Electron affinity, minimum direct gap and mean nearest-neighbour distance of films that contain gallium: calculated values

Please find below the electron affinity, minimum direct gap and mean nearest-neighbour distance of 8 films that contain gallium, which I calculated with HSE06 in VASP 6.6.1.

```
crystal             crystal structure    film  electron affinity (eV)  minimum direct gap (eV)  mean nearest-neighbour distance (Å)
Al3Ga3Sb2As3P(010)                 Cm   6.1 Å                     4.7                     1.14                                 2.45
Ga4CdSb4S(11-20)                  R3m   6.4 Å                     4.3                     1.07                                 2.56
AlGa2As2P(010)                   Imm2  11.9 Å                     4.0                     2.21                                 2.39
Ga2In3P5(100)                   I-4m2   8.0 Å                     3.7                     2.15                                 2.43
Al4GaAsP4(010)                     Cm   3.9 Å                     3.5                     3.04                                 2.30
GaSiO3(11-20)                   P-31m   9.4 Å                     3.4                     4.77                                 1.76
GaBN2(11-20)                     P3m1   4.3 Å                     3.1                     2.81                                 1.58
ScGaN2(10-10)                    R-3m   3.6 Å                     3.0                     2.27                                 1.96
```

Of the crystals in the table, GaSiO3(11-20) has the largest minimum direct gap, at 4.77 eV, and Ga4CdSb4S(11-20) has the smallest minimum direct gap, at 1.07 eV. Crystals with a larger minimum direct gap tend, on the whole, to have a smaller mean nearest-neighbour distance. For Al4GaAsP4(010) and GaBN2(11-20) the tendency is reversed. The minimum direct gap is 3.04 eV for Al4GaAsP4(010) and 2.81 eV for GaBN2(11-20), while the mean nearest-neighbour distance is 2.30 Å and 1.58 Å, so that the mean nearest-neighbour distance of Al4GaAsP4(010) is larger despite its larger minimum direct gap.